Crystals that contain bismuth: minimum direct gaps

Calculated values (PBEsol, GPAW) of the minimum direct gaps are listed for 11 crystals that contain bismuth. All structures were first relaxed with r2SCAN. Unlike the other columns, the mean atomic mass is not a result of the calculations but of the formula.

| crystal | structure | minimum direct gap (eV) | mean atomic mass (u) |
|---|---|---|---|
| NaHf2BiO6 | R3 | 3.252 | 68.49 |
| Ba2NbBiO6 | I4/m | 2.073 | 67.25 |
| NaPb2BiO6 | P4mm | 0.724 | 74.24 |
| NaBiTe2 | I4_1/amd | 0.408 | 121.79 |
| Sc3Ge2BiTe8 | Pm | 0.399 | 107.85 |
| Sn2Bi2O7 | Fd-3m | 2.932 | 69.76 |
| TaPb2BiO6 | Pmm2 | 1.629 | 90.03 |
| NbBiO4 | P-1 | 2.520 | 60.98 |
| TlBiTe2 | R-3m | 0.347 | 167.14 |
| La2AlBiO6 | P-6m2 | 2.758 | 60.98 |
| TlBiS2 | R-3m | 0.345 | 119.37 |

Crystals with a higher mean atomic mass mostly have a smaller minimum direct gap. An exception: the mean atomic mass of NaHf2BiO6 is higher than that of NbBiO4 (68.49 u against 60.98 u), but its minimum direct gap is larger (3.252 eV against 2.520 eV). A further counterexample is Sn2Bi2O7 compared with Ba2NbBiO6. Its mean atomic mass is higher (69.76 u against 67.25 u), and its minimum direct gap is nevertheless larger (2.932 eV against 2.073 eV).